Calculated data: effective electron mass, lattice parameter a and minimum direct gap of 6 crystals of space group Fm-3m that contain iodine. Method: PBE. Program: VASP.

| crystal | electron mass (mₑ) | a (Å) | minimum direct gap (eV) |
|---|---|---|---|
| NaPb2IO6 | 0.76 | 8.27 | 2.632 |
| LiPb2IO6 | 0.88 | 8.08 | 2.343 |
| KPb2IO6 | 0.41 | 8.61 | 2.199 |
| RbPb2IO6 | 0.40 | 8.79 | 1.913 |
| Cs2AgSbI6 | 0.19 | 12.13 | 1.370 |
| K2CuBiI6 | 0.20 | 11.88 | 1.099 |

Cs2AgSbI6 has the largest lattice parameter a in the table, 12.13 Å. LiPb2IO6 has the smallest lattice parameter a, 8.08 Å. Ranking by lattice parameter a gives the ranking by effective electron mass turned upside down.